For 8 crystals that contain aluminium, the formation energy, shear modulus, maximum zone-centre phonon frequency without LO shift and bulk modulus were calculated with PBEsol using GPAW, and the results are collected in the following table.

\begin{tabular}{lrrrr}
\hline
crystal & formation energy (eV/atom) & shear modulus (GPa) & max. phonon at Γ, no LO shift (cm⁻¹) & bulk modulus (GPa) \\
\hline
Al4Sb3As (I-42m) & -0.19 & 31 & 348 & 58.15 \\
AlIn2AsP2 (P3m1) & -0.30 & 34 & 372 & 68.94 \\
AlCd2AuTe4 (I-42m) & -0.31 & 17 & 295 & 48.92 \\
AlGa2As3 (P3m1) & -0.35 & 41 & 363 & 71.51 \\
Al2GaAs3 (Imm2) & -0.39 & 40 & 356 & 71.88 \\
TiAlCuPt (F-43m) & -0.71 & 45 & 287 & 179.11 \\
Al2PtRu (P4/mmm) & -0.91 & 110 & 338 & 216.45 \\
ScAl2InO6 (P-3m1) & -2.83 & 97 & 786 & 204.25 \\
\hline
\end{tabular}

At one end of the range lies Al4Sb3As, with a formation energy of -0.19 eV/atom. At the other lies ScAl2InO6, with -2.83 eV/atom. Where the formation energy is higher, the bulk modulus is mostly lower. For Al4Sb3As and AlCd2AuTe4 the tendency does not hold. With -0.19 eV/atom, the formation energy of Al4Sb3As is higher than the -0.31 eV/atom of AlCd2AuTe4, yet its bulk modulus, 58.15 GPa, is higher than 48.92 GPa. Taken on their own, the 4 crystals that contain arsenic give a mean formation energy of -0.31 eV/atom, against -1.19 eV/atom for the rest.